## Maximum gap near the Fermi level and distance to the site's neighbours for a set of point defects in crystals that contain sulfur

Here we list maximum gap near the Fermi level and distance to the site's neighbours for 14 point defects in crystals that contain sulfur. The calculations used PBEsol and were run in GPAW.

```
crystal    crystal structure                                           defect  max. gap near the Fermi level (eV)  mean distance to neighbours (Å)
CdZnS2                Cmc2_1  25% Sb, −2% biaxial strain in the (10-10) plane                                0.37                             2.74
Na2Cd3S4               P-43m                       Pt-doped, cell of 36 atoms                                0.45                             2.40
Al2CS                    R3m                                         12.5% Ge                                0.48                             1.99
As2Se2S                    –                                   16.7% P, sheet                                0.75                             2.35
ZnS                   P6_3mc                                         16.7% Ga                                1.02                             2.47
HfS2                       –                 I-doped, sheet, cell of 36 atoms                                1.08                             2.99
GaInSeS                    –                Br-doped, sheet, cell of 36 atoms                                1.32                             2.69
Zn2SeS                P6_3mc                                          12.5% P                                1.40                             2.30
Zn6SeS5                 P3m1                       Cl-doped, cell of 48 atoms                                1.48                             2.51
MoS2                       –                                   12.5% P, sheet                                1.53                             2.41
GeSeS             I2_12_12_1                       Si-doped, cell of 36 atoms                                1.60                             2.22
SiS2                   I-42d                       Au-doped, cell of 24 atoms                                1.89                             2.36
BaNa4S2I2             P4/mmm                                           25% Te                                2.11                             3.62
Li2S            antifluorite                                         7.69% Cl                                3.21                             2.62
```

Among these crystals, the maximum gap near the Fermi level of Li2S with 7.69% Cl is largest, at 3.21 eV. The maximum gap near the Fermi level of CdZnS2 with 25% Sb is smallest, at 0.37 eV. In this table, the maximum gap near the Fermi level says little about the distance to the site's neighbours.